# Ionisation energy and electron affinity of sheets that contain oxygen from calculation

The ionisation energy and electron affinity in this table belong to 9 sheets that contain oxygen and result from calculations with HSE06@PBE in GPAW 26.7.0. You start from structures that were already relaxed with r2SCAN+D3(BJ).

| crystal | form | ionisation energy (eV) | electron affinity (eV) |
|---|---|---|---|
| MgCdH4O4 | 2 layers | 5.4 | 1.28 |
| ZnH2O2 | single layer | 5.5 | 1.28 |
| SnO | 3 layers | 5.6 | 3.05 |
| CaH2O2 | 2 layers | 6.2 | 0.88 |
| Ge3Sb2O9 | 2 layers | 6.5 | 1.76 |
| AgNO2 | 2 layers | 7.4 | 4.91 |
| SbAsO4 | single layer | 7.5 | 2.40 |
| CdMoTeO6 | single layer | 8.9 | 4.19 |
| SnO2 | 3 layers | 9.6 | 5.67 |

SnO2 has the highest ionisation energy in the table, 9.6 eV, and MgCdH4O4 has the lowest, 5.4 eV. You can see a tendency for the ionisation energy to be higher where the electron affinity is larger. SnO and Ge3Sb2O9 go against the tendency. The electron affinity of SnO is larger (3.05 eV, compared with 1.76 eV), and still its ionisation energy is lower: 5.6 eV compared with 6.5 eV. If you average the ionisation energy over the 3 crystals that contain hydrogen, you get 5.7 eV. For the remaining crystals you get 7.6 eV.